We computed the net spin moments per atom of 12 crystals that contain copper at the HSE06 level in the unnamed plane-wave code, and the table gathers the values. All structures were taken from an earlier relaxation with PBE. The mean atomic mass needs no calculation beyond the formula of each crystal.

```
crystal            net moment per atom (μB)  mean atomic mass (u)
CuSO4 (F-43m)                          0.17                  26.6
MgCuO3 (R-3)                           0.20                  27.2
Mg2ZnCuO4 (Amm2)                       0.12                  30.2
Sc3GaCu2O8 (R-3m)                      0.14                  32.8
CuSeO4 (Cmcm)                          0.17                  34.4
Cu4SiGeO8 (I-4)                        0.29                  34.5
AlInCuO4 (R3m)                         0.14                  38.5
CdCuF4 (I4/mcm)                        0.17                  42.0
Zn4CdCuO6 (Cm)                         0.08                  44.5
CuSnO3 (R-3)                           0.00                  46.1
NdCuO2 (I4_1/amd)                      0.75                  59.9
Cu3Ru (Fm-3m)                          0.51                  72.9
```

Knowing the net spin moment per atom of a crystal in this set says little about its mean atomic mass. At the top end of the net spin moment per atom values sits NdCuO2 with 0.75 μB. At the bottom end is CuSnO3 with 0.00 μB.